**Computed volume per atom and band gap of selected crystals of space group P-3m1 that contain bismuth**

The table lists the volume per atom and band gap of 12 crystals of space group P-3m1 that contain bismuth, as calculated at the PBEsol level with VASP.

```
crystal    volume per atom (Å³)  band gap (eV)
Au3Bi2                     23.6          0.000
Bi2AsTe3                   30.0          0.000
Na6BiP                     26.8          0.000
AuSn2Bi                    27.0          0.000
CsRe2BiO8                  21.8          0.000
Mg3Bi2                     27.5          0.000
AlGa2Bi3                   24.9          0.000
Li2GaBiO4                  13.6          0.873
Bi2O3                      15.2          1.039
LaIn2BiO6                  15.3          1.486
LaAl2BiO6                  13.1          2.118
LaGa2BiO6                  13.7          2.194
```

The volume per atom ranges from 13.1 Å³ for LaAl2BiO6 to 30.0 Å³ for Bi2AsTe3. Crystals with a larger volume per atom tend to have a smaller band gap.

Not every pair fits. For LaIn2BiO6 the volume per atom is 15.3 Å³ and the band gap is 1.486 eV. For Li2GaBiO4 they are 13.6 Å³ and 0.873 eV. The band gap of LaIn2BiO6 is larger, although its volume per atom is larger. The mean volume per atom is 15.4 Å³ for the 6 crystals that contain oxygen and 26.6 Å³ for those that do not. Although Li2GaBiO4 and LaGa2BiO6 have almost equal volumes per atom (13.6 Å³ and 13.7 Å³), a clear difference in the band gap is found, with 0.873 eV against 2.194 eV. In the series LaAl2BiO6 13.1 Å³, LaGa2BiO6 13.7 Å³, LaIn2BiO6 15.3 Å³, where a single element is replaced by the next element down its group, the volume per atom rises at each step.

Calculations of this kind do not establish that every crystal listed can be made. Some of them exist only on paper.